**A table of bulk moduli for crystals that contain hafnium**

Using the unnamed code with r2SCAN, we calculated the bulk moduli of 6 crystals that contain hafnium. The results are tabulated here. Mean atomic masses follow directly from the chemical formulae and were not computed.

| crystal | bulk modulus (GPa) | mean atomic mass (u) |
|---|---|---|
| HfB2 (AlB2 type) | 255 | 66.7 |
| HfPt3 (Pm-3m) | 251 | 190.9 |
| HfW2 (Fd-3m) | 232 | 182.1 |
| HfO2 (P4_2/mnm) | 224 | 70.2 |
| HfPt (Cmcm) | 186 | 186.8 |
| Hf2SnC (P6_3/mmc) | 147 | 121.9 |

The highest bulk modulus in the table belongs to HfB2 (255 GPa), the lowest to Hf2SnC (147 GPa). The tabulated values show no consistent link between bulk modulus and mean atomic mass. With a bulk modulus of 255 GPa, HfB2 is close to HfPt3 (251 GPa). Their mean atomic masses, however, are 66.7 u and 190.9 u.